Crystals of the Cu3Au type: maximum zone-centre phonon frequency without LO shift, minimum optical phonon frequency and volume per atom

The maximum zone-centre phonon frequency without LO shift, minimum optical phonon frequency and volume per atom given here for 11 crystals of the Cu3Au type came from PET-MAD-S 1.6 calculations run in UPET 0.3.1.

```
crystal  max. phonon at Γ, no LO shift (cm⁻¹)  min. optical phonon at Γ (cm⁻¹)  volume per atom (Å³)
ScAl3                                  335.68                            222.8                  17.2
LiIn3                                  240.87                             59.7                  22.8
PtRh3                                  222.50                            156.2                  14.1
Pd3Pt                                  220.20                            134.2                  15.0
ScPt3                                  211.58                            116.4                  15.8
ZrIr3                                  208.85                            129.8                  15.5
YGa3                                   195.25                             58.5                  19.3
TaIr3                                  169.28                            134.4                  14.9
PaIr3                                  161.48                            112.2                  17.0
SrSn3                                  145.85                            -68.1                  28.6
InSn3                                   87.05                            -53.5                  26.9
```

Where the volume per atom was larger, the minimum optical phonon frequency was mostly lower. Not every pair followed it. ScAl3 had a larger volume per atom than Pd3Pt (17.2 Å³ against 15.0 Å³), but a minimum optical phonon frequency of 222.8 cm⁻¹, which was higher than the 134.2 cm⁻¹ of Pd3Pt. The largest volume per atom in the table belonged to SrSn3 (28.6 Å³), the smallest to PtRh3 (14.1 Å³). The table recorded imaginary phonon frequencies as negative values. Their presence meant that the structure, in this form, was not stable.